### Worked example with crystals of space group C2/m: Poisson's ratio, linear thermal expansion coefficient at 300 K and shear modulus

In this example, Quantum ESPRESSO and PBEsol were used to calculate the Poisson's ratio, linear thermal expansion coefficient at 300 K and shear modulus for 15 crystals of space group C2/m, and the results are collected in the table below.

```
crystal     Poisson's ratio  linear thermal expansion at 300 K (×10⁻⁶/K)  shear modulus (GPa)
NbAs2                 0.218                                         6.88                96.45
NaLi2Co3O6            0.256                                        11.86                90.54
ScAlN2                0.305                                         5.99                82.35
AlGa2Cu3O6            0.326                                         6.53                68.66
Al2InCu3O6            0.325                                         5.57                65.56
Na2LiRh3O6            0.283                                        15.39                65.04
TiO2                  0.352                                         3.52                64.17
In2Si2O7              0.328                                         2.18                62.96
ScGa2Cu3O6            0.350                                         5.30                53.47
YIn2Cu3O6             0.382                                         2.10                33.64
Na3ScIn2S6            0.255                                        17.66                30.67
BaMg2SbAs             0.222                                        13.11                29.69
BaSrCd4As4            0.269                                        14.27                28.60
Mg3As2                0.301                                        16.60                25.75
Mg3Sb2                0.314                                        17.09                19.23
```

As a general pattern, the linear thermal expansion coefficient at 300 K tends to be smaller where the Poisson's ratio is higher. Some crystals may not follow it. Looking closely, Mg3Sb2 and NbAs2 do not fit the pattern. The Poisson's ratio is 0.314 for Mg3Sb2 and 0.218 for NbAs2, while the linear thermal expansion coefficient at 300 K is 17.09 ×10⁻⁶/K for Mg3Sb2 and 6.88 ×10⁻⁶/K for NbAs2, so the linear thermal expansion coefficient at 300 K of Mg3Sb2 is larger.

A quick scan shows that the Poisson's ratio ranges from 0.218 for NbAs2 up to 0.382 for YIn2Cu3O6. Here is another way to group the data. Taking only the 4 crystals that contain copper, the mean Poisson's ratio is 0.346. All the others give 0.282. Even with almost the same Poisson's ratio, 0.305 for ScAlN2 and 0.301 for Mg3As2, these two crystals differ clearly in linear thermal expansion coefficient at 300 K, at 5.99 ×10⁻⁶/K and 16.60 ×10⁻⁶/K.